## How crystals with the Heusler structure that contain tungsten differ in Fermi velocity and density

Calculations with PBE in VASP 6.6.1 give the Fermi velocity and density of 8 crystals with the Heusler structure that contain tungsten, collected in the table below.

```json
[
  {"crystal": "Ni2CuW", "mean Fermi velocity (×10⁵ m/s)": 2.4, "density (g/cm³)": 12.31},
  {"crystal": "Ni2WSb", "mean Fermi velocity (×10⁵ m/s)": 2.7, "density (g/cm³)": 12.08},
  {"crystal": "AlNi2W", "mean Fermi velocity (×10⁵ m/s)": 3.8, "density (g/cm³)": 10.59},
  {"crystal": "RuWMo2", "mean Fermi velocity (×10⁵ m/s)": 3.6, "density (g/cm³)": 12.76},
  {"crystal": "Al2NiW", "mean Fermi velocity (×10⁵ m/s)": 3.9, "density (g/cm³)": 8.83},
  {"crystal": "Cd2RhW", "mean Fermi velocity (×10⁵ m/s)": 1.5, "density (g/cm³)": 12.20},
  {"crystal": "NbAlW2", "mean Fermi velocity (×10⁵ m/s)": 4.4, "density (g/cm³)": 12.45},
  {"crystal": "AlIr2W", "mean Fermi velocity (×10⁵ m/s)": 2.6, "density (g/cm³)": 16.45}
]
```

Looking at Fermi velocity alone, NbAlW2 leads with 4.4 ×10⁵ m/s, and Cd2RhW trails with 1.5 ×10⁵ m/s. Set side by side, the densities and Fermi velocities in the table do not follow each other in any obvious way.